Calculated net spin moment per atom and degree of spin polarisation near the Fermi level of 13 crystals of space group C2/m. Method LDA, program SIESTA 5.4.2. The structures used had been relaxed with PBE. Mean atomic mass comes from the formula alone.

| crystal | net moment per atom (μB) | mean atomic mass (u) | degree of spin polarisation (%) |
|---|---|---|---|
| FeNi | 1.6 | 57.3 | 62 |
| Fe2Co5 | 1.9 | 58.1 | 57 |
| FeCo3 | 1.8 | 58.2 | 56 |
| Co2Rh | 1.2 | 73.6 | 27 |
| Co2Pd | 1.3 | 74.8 | 74 |
| Fe3Co2Pd5 | 1.4 | 81.8 | 72 |
| Ni3Pt | 0.6 | 92.8 | 70 |
| FePd3 | 1.0 | 93.8 | 63 |
| Fe2Pt | 1.9 | 102.3 | 57 |
| Ni2Pt | 0.5 | 104.2 | 67 |
| Ni2Au | 0.4 | 104.8 | 75 |
| FePt3 | 1.0 | 160.3 | 27 |
| FeAu3 | 0.8 | 161.7 | 66 |

8 crystals contain iron. Their mean net spin moment per atom is 1.4 μB, that of the others 0.8 μB. Mostly, a crystal with a larger net spin moment per atom has a lower mean atomic mass. Against the trend, Fe2Pt has a larger net spin moment per atom than Co2Rh, 1.9 μB against 1.2 μB, while its mean atomic mass of 102.3 u is higher than the 73.6 u of Co2Rh. The same holds for FePt3 against Ni3Pt, where the net spin moment per atom is larger for FePt3 (1.0 μB against 0.6 μB) while the mean atomic mass is higher (160.3 u against 92.8 u).